# Results for antimony-doped crystals: substitution energy and distance to the site's neighbours

Using UPET 0.3.1 with PET-OMAD-S, we computed substitution energy and distance to the site's neighbours for 8 antimony-doped crystals. The values follow.

```
crystal   crystal structure                                                                defect  substitution energy (eV)  mean distance to neighbours (Å)
NbBr2O                    –                                     Sb-doped, sheet, cell of 32 atoms                     3.647                             2.16
Si3Ge3N8               R-3m                                            Sb-doped, cell of 28 atoms                     5.250                             2.05
TiSi                   Pnma                                            Sb-doped, cell of 32 atoms                     1.877                             2.68
Co3NiSi8              Pm-3m                                            Sb-doped, cell of 24 atoms                     1.801                             2.41
HfSiC2               P6_3mc  Sb-doped, +0.8% biaxial strain in the (0001) plane, cell of 32 atoms                     1.504                             2.16
SiGe2                  P3m1                                            Sb-doped, cell of 36 atoms                     0.750                             2.64
HfTiSe4                   –                                     Sb-doped, sheet, cell of 36 atoms                     3.647                             2.72
SiGe               wurtzite                                            Sb-doped, cell of 36 atoms                     0.723                             2.57
```

No clear link between the substitution energy and the distance to the site's neighbours appears here. Of all entries, Sb-doped HfTiSe4 has the largest distance to the site's neighbours, at 2.72 Å, and Sb-doped Si3Ge3N8 the smallest, at 2.05 Å.

All defects are neutral. Their energies refer to atoms exchanged with the pure elements.